Computed values for crystals that contain selenium: effective hole mass and effective electron mass

The following data cover 11 crystals that contain selenium. Their effective hole mass and effective electron mass were calculated with r2SCAN+D3(BJ), using GPAW 26.7.0.

| crystal | structure | hole mass (mₑ) | electron mass (mₑ) |
|---|---|---|---|
| Na3BSe2S | Cc | 1.731 | 1.5 |
| MoTeSe | P-3m1 | 1.132 | 0.6 |
| Pt4SeS7 | P3m1 | 0.983 | 0.3 |
| WMoTe2Se2 | P-6m2 | 0.619 | 0.7 |
| Al2GeSe | I-42d | 0.528 | 0.3 |
| Ga2SeS | P6_3mc | 0.398 | 0.5 |
| Ga3InTe2SeS | Cm | 0.365 | 0.2 |
| ZrSnSeS3 | P3m1 | 0.342 | 0.6 |
| ZnSe | wurtzite | 0.336 | 0.1 |
| GaIn3TeSeS2 | P3m1 | 0.296 | 0.2 |
| Ga2InTeSe2 | Cm | 0.263 | 0.1 |

On the whole, a larger effective hole mass goes with a larger effective electron mass. One departure from the tendency involves Pt4SeS7 and ZrSnSeS3. Although Pt4SeS7 has the larger effective hole mass of the two, at 0.983 mₑ against 0.342 mₑ, its effective electron mass of 0.3 mₑ is smaller than the 0.6 mₑ of ZrSnSeS3.